# Computed volume per atom, density and formation energy for crystals of three elements

The volume per atom, density and formation energy below are computed values. We got them with PBEsol in VASP 6.6.1, for 12 crystals of three elements.

```
crystal  structure  volume per atom (Å³)  density (g/cm³)  formation energy (eV/atom)
CoPt3B4         Pm                  10.5            13.61                       -0.10
HfW3O8        P2/m                  11.4            10.39                       -2.26
Ba2PbO4     I4/mmm                  17.7             7.32                       -2.07
Zr2CN           Pm                  12.3             7.05                       -1.33
MgInBi      P4/nmm                  27.9             6.91                       -0.12
ZrTaSi4       C2/m                  15.5             6.88                       -0.55
Zn2SnO3       P3m1                  13.7             6.00                       -1.27
CuAgBr2      P-4m2                  25.1             5.49                       -0.35
TiCuS2       P-3m1                  14.6             4.98                       -0.99
In6Br3N      Fm-3m                  31.5             4.96                        0.11
K3AgBr4      Pm-3m                  31.3             3.61                       -1.41
Mg4InSb       R-3m                  25.9             3.57                       -0.17
```

- The density runs from 3.57 g/cm³ for Mg4InSb up to 13.61 g/cm³ for CoPt3B4.
- The volume per atom and the density mostly pull in opposite directions. The crystals with the larger volume per atom tend to have the lower density.
- The trend isn't perfect. Compare MgInBi with TiCuS2. Volume per atom: 27.9 Å³ and 14.6 Å³. Density: 6.91 g/cm³ and 4.98 g/cm³. So MgInBi has the larger volume per atom, but its density is higher.
- Why is MgInBi denser than TiCuS2? Its volume per atom is larger, after all. The answer is mass. The mean atomic mass of MgInBi is 116.0 u, against 43.9 u for TiCuS2. Density is mean atomic mass over volume per atom. So the heavier atoms win.